I calculated density and density of states near the Fermi level for 9 crystals that contain carbon with vdW-DF, using SIESTA. The results are collected in the table below.

| crystal | structure | density (g/cm³) | DOS within 0.2 eV of the Fermi level (states/eV per atom) |
|---|---|---|---|
| HfTaC2 | P-4m2 | 10.382 | 0.35 |
| ZrW3C4 | R-3m | 12.603 | 0.46 |
| MoSi2C3 | P3m1 | 4.440 | 0.26 |
| NbSi2C3 | P3m1 | 4.203 | 0.51 |
| Hf4C3O | Cmmm | 12.433 | 0.23 |
| ZrNb3C4 | R-3m | 7.216 | 0.35 |
| Mn2Cr2C | P4/mmm | 6.880 | 1.21 |
| WSi2C3 | P3m1 | 6.518 | 0.27 |
| ZrTa3C4 | R-3m | 11.891 | 0.30 |

The highest density of states near the Fermi level in the table belongs to Mn2Cr2C (1.21 states/eV per atom), the lowest to Hf4C3O (0.23 states/eV per atom). No clear connection between the density and the density of states near the Fermi level shows up in these results.